The band gaps shown for the following 17 crystals of space group Cm that contain arsenic were obtained by calculation, with RPBE as the method and GPAW as the code. Structural relaxation was done beforehand, with PBEsol. The mean atomic mass comes from the formula of each crystal rather than from the calculations. With RPBE, calculated band gaps tend to fall below measured values.

| crystal | mean atomic mass (u) | band gap (eV) |
|---|---|---|
| HfMoAs4 | 95.69 | 0.00 |
| GaIn4Sb3As2 | 104.41 | 0.00 |
| Au4Pb2SbAs2P | 150.49 | 0.00 |
| Au4Pb2SbAs3 | 154.88 | 0.00 |
| Ga2In4Sb2AsP3 | 84.17 | 0.00 |
| Au4Pb2SbAsP2 | 146.09 | 0.00 |
| In4SbAs3 | 100.73 | 0.00 |
| SbAsTe2S | 96.79 | 0.27 |
| GaIn2As2P | 80.03 | 0.33 |
| AlGa2In3As3P3 | 69.05 | 0.37 |
| Al2In4Sb2AsP3 | 77.05 | 0.39 |
| Al2In2BAs5 | 66.90 | 0.44 |
| Al6Sb3As2P | 59.00 | 0.55 |
| GaIn4AsP4 | 72.78 | 0.61 |
| Al2GaIn3As3P3 | 65.49 | 0.66 |
| Al3In5As4P4 | 67.41 | 0.83 |
| Al3Ga5As4P4 | 53.32 | 1.46 |

On average, the band gap is 0.67 eV for the 7 crystals that contain aluminium, and 0.12 eV for the rest. As a rule, the band gap is smaller where the mean atomic mass is higher, though the trend is not strict. For Al3In5As4P4 and Al6Sb3As2P, the relation is reversed. The mean atomic mass of Al3In5As4P4 is higher (67.41 u against 59.00 u), but its band gap is larger (0.83 eV against 0.55 eV). SbAsTe2S and Ga2In4Sb2AsP3 also run against the tendency: SbAsTe2S has the higher mean atomic mass (96.79 u against 84.17 u), yet its band gap is larger (0.27 eV against 0.00 eV).